Here you find 16 crystals of space group Pm that contain selenium with their minimum direct gap and lattice parameter a, each calculated with PBE+D3(BJ) in GPAW.

\begin{tabular}{lrr}
\hline
crystal & minimum direct gap (eV) & a (Å) \\
\hline
BiSb3Te2Se4 & 0.256 & 7.167 \\
ZrHf3Se2S6 & 0.661 & 6.298 \\
WMoSe4 & 1.245 & 5.913 \\
W3MoTe2Se6 & 0.932 & 6.059 \\
AlGaIn2Te2Se2 & 0.260 & 6.998 \\
TaVSe5 & 0.433 & 6.308 \\
Bi3SbTe3Se3 & 0.331 & 7.340 \\
BiSb3Te4Se2 & 0.181 & 7.297 \\
Al2Ga6Te3Se3S2 & 0.798 & 6.647 \\
In8Te2Se3S3 & 0.451 & 6.969 \\
Bi4Te5Se & 0.299 & 7.515 \\
ZrTiSeS5 & 0.657 & 4.982 \\
Mo4TeSe7 & 0.960 & 5.713 \\
Mo4Te3Se5 & 0.854 & 5.800 \\
W4SeS7 & 1.363 & 5.485 \\
Mo4Te2Se5S & 0.998 & 5.734 \\
\hline
\end{tabular}

You can see a tendency for the minimum direct gap to be smaller where the lattice parameter a is larger. Compare WMoSe4 and ZrTiSeS5: the lattice parameter a is 5.913 Å for WMoSe4 and 4.982 Å for ZrTiSeS5, while the minimum direct gap is 1.245 eV and 0.657 eV. So WMoSe4 has the larger lattice parameter a but a larger minimum direct gap. The lattice parameter a ranges from 4.982 Å for ZrTiSeS5 up to 7.515 Å for Bi4Te5Se. The mean lattice parameter a is 7.330 Å for the 4 crystals that contain bismuth and 6.075 Å for the rest.